# Table of outward shift of the neighbours, maximum shift of a host atom and defect formation energy for point defects in crystals that contain tin

Each row is one of 12 point defects in crystals that contain tin. The columns hold the outward shift of the neighbours, maximum shift of a host atom and defect formation energy. We calculated them in the unnamed code with r2SCAN.

```
crystal     crystal structure                                             defect  mean outward shift of neighbours (Å)  max. shift of a host atom (Å)  defect formation energy (eV)
Mg2SnPbSe4               Pmm2                Pb-on-Sn antisite, cell of 32 atoms                                  0.03                          0.040                        −0.563
Si3Ge3Sn2                  Pm  Ge-on-Sn antisite (site 1 of 2), cell of 32 atoms                                 −0.14                          0.142                        −0.312
AuSnAs                     C2                Sn-on-As antisite, cell of 36 atoms                                  0.13                          0.187                         0.496
GeSn3O8                  Cmmm  Ge-on-Sn antisite (site 1 of 2), cell of 48 atoms                                 −0.12                          0.123                         0.619
TaSn2                  I4/mcm                Ta-on-Sn antisite, cell of 24 atoms                                 −0.09                          0.254                         0.903
Ti3Sn              Cu3Au type                Ti-on-Sn antisite, cell of 32 atoms                                 −0.08                          0.077                         1.642
PdSnS                  Pca2_1                Sn-on-Pd antisite, cell of 24 atoms                                  0.13                          0.205                         2.002
Cu2HgSnSe4              I-42m                Se-on-Sn antisite, cell of 32 atoms                                  0.04                          0.117                         2.390
HfZn2SnO6                  R3  Sn-on-Zn antisite (site 2 of 2), cell of 40 atoms                                  0.31                          0.310                         2.677
Mg2SnS3                  Immm          S vacancy (site 2 of 2), cell of 29 atoms                                 −0.08                          0.462                         3.390
Y4Sn3                   I-43d                 Sn-on-Y antisite, cell of 28 atoms                                 −0.01                          0.263                         4.367
MgZnSn2O6                  R3         Sn vacancy (site 1 of 2), cell of 39 atoms                                  0.22                          0.295                        10.660
```

Of all crystals here, the S vacancy in Mg2SnS3 has the largest maximum shift of a host atom: 0.462 Å. The Pb-on-Sn antisite in Mg2SnPbSe4 has the smallest maximum shift of a host atom: 0.040 Å. Compare the defect formation energy with the maximum shift of a host atom. On the whole, a higher defect formation energy comes with a larger maximum shift of a host atom. The tendency does not always hold. For the Ti-on-Sn antisite in Ti3Sn the defect formation energy is 1.642 eV, for the Ge-on-Sn antisite in Si3Ge3Sn2 it is −0.312 eV. The maximum shift of a host atom of the Ti-on-Sn antisite in Ti3Sn is 0.077 Å, which is smaller than the 0.142 Å of the Ge-on-Sn antisite in Si3Ge3Sn2.